Using FLEUR MaX-R8.1 with PW91, maximum atomic spin moment, density of states near the Fermi level and degree of spin polarisation near the Fermi level were calculated for 10 crystals of two elements. The table gives the results. Relaxation of the structures was done separately, with LDA, before the runs listed here.

| crystal | max. spin moment of an atom (μB) | DOS within 0.2 eV of the Fermi level (states/eV per atom) | degree of spin polarisation (%) |
|---|---|---|---|
| VO2 (fluorite) | 1.01 | 0.6 | 100.00 |
| FeNi4 (Immm) | 2.57 | 1.1 | 69.85 |
| Fe2Pd3 (R-3m) | 2.82 | 1.1 | 48.32 |
| CoRh (CsCl type) | 1.95 | 1.6 | 40.94 |
| CoRh (Cmmm) | 1.91 | 1.5 | 40.77 |
| Co2W (CdI2 type) | 0.41 | 1.3 | 39.78 |
| FePt (P4/mmm) | 2.84 | 0.6 | 29.03 |
| MnGa (P4/mmm) | 2.34 | 0.5 | 26.87 |
| NiPt2 (fluorite) | 0.76 | 1.4 | 24.76 |
| CoRh (R-3m) | 1.64 | 1.5 | 7.35 |

At 100.00 %, the degree of spin polarisation near the Fermi level of VO2 is the highest in the set, while CoRh (R-3m) sits at the bottom with 7.35 %. Plotted against each other, degree of spin polarisation near the Fermi level and maximum atomic spin moment show no clear pattern for these crystals.